**Computed Debye temperature and mean nearest-neighbour distance of selected crystals of three elements**

For 9 crystals of three elements, the Debye temperature and mean nearest-neighbour distance were calculated with MACE-MPA-0+D3(BJ) using MACE 0.3.16, and the results are collected in the table below.

```
crystal    structure  elastic Debye temperature (K)  mean nearest-neighbour distance (Å)
Sb4Te3S3      P2_1/m                         119.94                               2.6949
MgHg4Te5        Imm2                         139.60                               2.8126
Zn3Cd5Se8         Cm                         188.15                               2.5315
ZnSnO3          P2/c                         365.74                               2.0171
GdGa3O6           Cm                         378.27                               1.9105
HfTeO4          Cmmm                         393.78                               2.1097
Ta3SbO10          Pm                         464.10                               1.9433
ZrSiS         P4/nmm                         608.16                               2.5911
ScAl5N6          R32                         837.12                               1.9085
```

The largest mean nearest-neighbour distance here is that of MgHg4Te5, 2.8126 Å, and the smallest is found for ScAl5N6, 1.9085 Å. Crystals with a larger mean nearest-neighbour distance tend to have a lower Debye temperature, although the trend is not perfect. ZrSiS and ZnSnO3 go against this tendency. The mean nearest-neighbour distance is larger for ZrSiS (2.5911 Å) than for ZnSnO3 (2.0171 Å), whereas the Debye temperature of ZrSiS, 608.16 K, is higher than that of ZnSnO3, 365.74 K. Ta3SbO10 and ScAl5N6 have nearly the same mean nearest-neighbour distance (1.9433 Å and 1.9085 Å), but clearly different values of Debye temperature: 464.10 K and 837.12 K.